### Maximum shift of a host atom and outward shift of the neighbours for a set of sulfur vacancies in crystals that contain sulfur

This table covers 7 sulfur vacancies in crystals that contain sulfur. The maximum shift of a host atom and outward shift of the neighbours shown for each were calculated with PET-OMAD-S, with UPET 0.3.1 as the code.

\begin{tabular}{lrrrr}
\hline
crystal & crystal structure & defect & max. shift of a host atom (Å) & mean outward shift of neighbours (Å) \\
\hline
TaReTe2S2 & Imm2 & S vacancy (next to 2 Re and 1 Ta), cell of 23 atoms & 0.091 & -0.042 \\
Pt3Se4S2 & C2/m & S vacancy, cell of 26 atoms & 0.099 & 0.011 \\
NbReMoS6 & – & S vacancy (next to 2 Nb and 1 Re), sheet, cell of 26 atoms & 0.138 & 0.017 \\
PbS2 & I4/mcm & S vacancy, cell of 23 atoms & 0.194 & -0.194 \\
ZnCuS2 & P-4m2 & S vacancy, cell of 31 atoms & 0.550 & 0.549 \\
Zn3Hg2SeS4 & R3m & S vacancy (site 2 of 4), cell of 29 atoms & 0.598 & -0.353 \\
Mo6SbS8 & R-3 & S vacancy (next to 4 Mo), cell of 29 atoms & 2.639 & 0.021 \\
\hline
\end{tabular}

For this set of crystals, knowing the maximum shift of a host atom tells us little about the outward shift of the neighbours. The largest maximum shift of a host atom in the table belongs to the S vacancy in Mo6SbS8 (2.639 Å), and the smallest to the S vacancy in TaReTe2S2 (0.091 Å).